### Point defects in crystals that contain zinc: distance to the site's neighbours and change in volume per atom

These are calculated values, not measured ones: distance to the site's neighbours and change in volume per atom for 9 point defects in crystals that contain zinc, computed with PBEsol using VASP.

| crystal | crystal structure | defect | mean distance to neighbours (Å) | change in volume (%) |
|---|---|---|---|---|
| Li4ZnAg2Ge | R3m | Si-doped, cell of 32 atoms | 2.6295 | −0.7 |
| MgZnO2 | P3m1 | Cu-doped, cell of 32 atoms | 1.9833 | −0.2 |
| MgZnCu | Imma | 8.33% Cd | 2.9679 | 0.0 |
| MgZn2O3 | R3 | Al-doped, cell of 24 atoms | 1.8028 | 0.1 |
| ZnO | zinc blende | H-doped, cell of 32 atoms | 2.0058 | 0.3 |
| ZnHgSeS | R3m | 14.3% Ag | 2.5449 | 0.7 |
| Mg2Zn2SeS3 | P3m1 | 8.33% Sb, +1.6% biaxial strain in the (0001) plane | 2.6383 | 1.9 |
| Zn2GaCuSe4 | R3m | 25% Al, +1% biaxial strain in the (0001) plane | 2.4751 | 5.2 |
| Mg5Zn2O7 | R-3m | 20% Al | 2.0029 | 10.4 |

The distance to the site's neighbours ranges from 1.8028 Å for Al-doped MgZn2O3 up to 2.9679 Å for MgZnCu with 8.33% Cd. For this set, knowing the change in volume per atom tells you little about the distance to the site's neighbours. The mean distance to the site's neighbours is 1.9487 Å among the 4 crystals that contain oxygen and 2.6511 Å among the others.